Calculated change in volume per atom and distance to the site's neighbours: point defects in crystals that contain hafnium

Calculated change in volume per atom and distance to the site's neighbours of 15 point defects in crystals that contain hafnium are given below. Method: PET-MAD-S 1.6. Program: UPET 0.3.1.

```
crystal     crystal structure                      defect  change in volume (%)  mean distance to neighbours (Å)
Zr3Hf                P6_3/mmc                    16.7% Na                 −0.35                           3.2184
ZrHf                  WC type  Sc-doped, cell of 36 atoms                  0.20                           3.2047
HfTi3Si4                   Pm                    6.25% Al                  0.72                           2.6479
Hf2CN                    R-3m                     12.5% P                  2.64                           2.4247
CaMgHf2P4              P4/mmm  Au-doped, cell of 64 atoms                 −0.09                           2.5957
Hf3TiC4                  Pmmm   W-doped, cell of 32 atoms                 −0.40                           2.2281
Zr2Hf3N5                 Immm                       20% C                  1.71                           2.2788
HfTi2CN2                 Immm                      10% Bi                  4.22                           2.3560
HfTi4N5                  R-3m                       20% O                  0.61                           2.2800
HfC                 rock salt                      25% Nb                 −3.14                           2.2962
HfZn2             cubic Laves                    6.25% Ta                 −0.53                           3.0096
HfN                 rock salt                     6.25% W                 −0.84                           2.2697
Zr2HfTi3N6                 Cm                     16.7% S                  9.72                           2.4902
Zr3Hf2N5                 R-3m                     6.67% O                  0.13                           2.3599
ZrHf2TiN4                Cmmm                     12.5% O                  0.27                           2.3123
```

Distance to the site's neighbours ranges from 2.2281 Å for W-doped Hf3TiC4 to 3.2184 Å for Zr3Hf with 16.7% Na. The data show no clear dependence of distance to the site's neighbours on change in volume per atom. The mean distance to the site's neighbours is 2.3464 Å among the 8 crystals that contain nitrogen and 2.7429 Å among the others.